## Crystals of two elements and their calculated Fermi velocity and density of states near the Fermi level

For this numerical experiment the Fermi velocity and density of states near the Fermi level of 8 crystals of two elements were calculated with LDA+SOC, using GPAW, and the results are collected in the following table. The structures used here were not relaxed in the present calculations but had previously been relaxed with PBEsol. The column giving the mean atomic mass is determined by the formula of each crystal rather than by the calculations.

| crystal | mean atomic mass (u) | mean Fermi velocity (×10⁵ m/s) | DOS within 0.2 eV of the Fermi level (states/eV per atom) |
|---|---|---|---|
| PtGe (P-6m2) | 134 | 4.5 | 0.2 |
| WN (WC type) | 99 | 6.7 | 0.5 |
| LaCu2 (P6/mmm) | 89 | 5.4 | 0.6 |
| Cu3Ru (P4/mmm) | 73 | 4.2 | 0.8 |
| TaB2 (P6/mmm) | 68 | 8.8 | 0.3 |
| PdSi (Pmmn) | 67 | 7.2 | 0.2 |
| Be3In (P-6m2) | 35 | 7.9 | 0.3 |
| Be3Al (P-6m2) | 14 | 8.4 | 0.3 |

Crystals with a higher mean atomic mass tend to have a lower Fermi velocity, although the trend is not strict. An exception to the trend appears when WN is compared with Cu3Ru. The mean atomic mass of WN, 99 u, is higher than that of Cu3Ru, 73 u, and still its Fermi velocity is higher, 6.7 ×10⁵ m/s against 4.2 ×10⁵ m/s. In the results for TaB2 and Be3In, the expected ordering is broken once more, as the Fermi velocity of TaB2, 8.8 ×10⁵ m/s, is higher than the 7.9 ×10⁵ m/s of Be3In, even though TaB2 has the higher mean atomic mass, with 68 u compared with 35 u. Of all the crystals listed, TaB2 shows the highest Fermi velocity (8.8 ×10⁵ m/s) and Cu3Ru the lowest (4.2 ×10⁵ m/s).